**Volume per atom and density of crystals of space group P3m1 that contain arsenic, calculated values**

I calculated the volume per atom and density of 13 crystals of space group P3m1 that contain arsenic with PET-OMAD-S in UPET. The results are in the table. The mean atomic mass column comes from the formula, not from the calculations. Calculations of this kind do not show whether all of these crystals can be made, and some of them exist only on paper.

| crystal | volume per atom (Å³) | density (g/cm³) | mean atomic mass (u) |
|---|---|---|---|
| ZnPbAsP | 24.699 | 6.361 | 94.62 |
| AlGaIn4Sb2As4 | 28.414 | 5.353 | 91.60 |
| Ga2In2As3P | 24.784 | 5.233 | 78.10 |
| Al4Ga2Sb4AsP | 26.266 | 4.427 | 70.03 |
| AlIn5AsP5 | 24.971 | 4.604 | 69.24 |
| Ga3AlAs4 | 22.771 | 4.884 | 66.98 |
| Al5GaSb2As4 | 24.872 | 4.161 | 62.32 |
| MgCdAsCl | 27.574 | 3.720 | 61.77 |
| Ga2In2AsN3 | 16.002 | 6.304 | 60.75 |
| Ga2AsN | 16.656 | 5.692 | 57.09 |
| AlGa2As2N | 18.630 | 4.907 | 55.05 |
| AlGa3AsN3 | 13.583 | 5.396 | 44.14 |
| Al4AsN3 | 12.987 | 3.594 | 28.11 |

Crystals with a higher mean atomic mass mostly have a larger volume per atom as well, though not without exceptions. An exception is ZnPbAsP: its mean atomic mass is higher than that of MgCdAsCl (94.62 u against 61.77 u), yet its volume per atom is smaller (24.699 Å³ against 27.574 Å³).

The volume per atom ranges from 12.987 Å³ for Al4AsN3 to 28.414 Å³ for AlGaIn4Sb2As4. MgCdAsCl and Ga2In2AsN3 show that a similar mean atomic mass need not mean a similar volume per atom: 61.77 u and 60.75 u, but 27.574 Å³ and 16.002 Å³. Split the table by whether the crystals contain nitrogen: the 5 that do average 15.572 Å³ in volume per atom, the others 25.544 Å³.